### Density, volume per atom and band gap in crystals that contain chlorine

Below are density, volume per atom and band gap for 9 crystals that contain chlorine. The values come from PBEsol calculations run in SIESTA. Unlike the other columns, the mean atomic mass needs no calculation. The formula fixes it.

```
crystal,structure,density (g/cm³),volume per atom (Å³),band gap (eV),mean atomic mass (u)
CaClF,P4/nmm,3.1,16.729,5.7,31.51
CsVCl3,P6_3/mmc,3.8,25.470,0.0,58.04
NaScNCl,R3m,3.1,15.781,3.4,29.35
CsTaCl3,P6_3/mmc,5.4,25.979,0.0,84.04
NiCl3,R-3c,3.8,18.232,0.0,41.26
K2WCl6,Fm-3m,3.5,25.254,0.0,52.75
Ba2AsCl,R-3m,4.5,35.443,1.3,96.26
Na2LiSc3N3Cl3,Cm,3.0,15.333,3.4,28.01
Cd2AsCl,R3m,4.8,28.722,0.0,83.80
```

As a rule, where the mean atomic mass is higher, the density is higher too. Against the trend, K2WCl6 has a higher mean atomic mass than NiCl3, 52.75 u against 41.26 u, and a density that is lower, 3.5 g/cm³ against 3.8 g/cm³. K2WCl6 is less dense than NiCl3 even though its atoms are heavier. They take up more room: 25.254 Å³ per atom against 18.232 Å³. Density is mean atomic mass over volume per atom, so this accounts for the difference. Of all entries, CsTaCl3 shows the highest density (5.4 g/cm³) and Na2LiSc3N3Cl3 the lowest (3.0 g/cm³).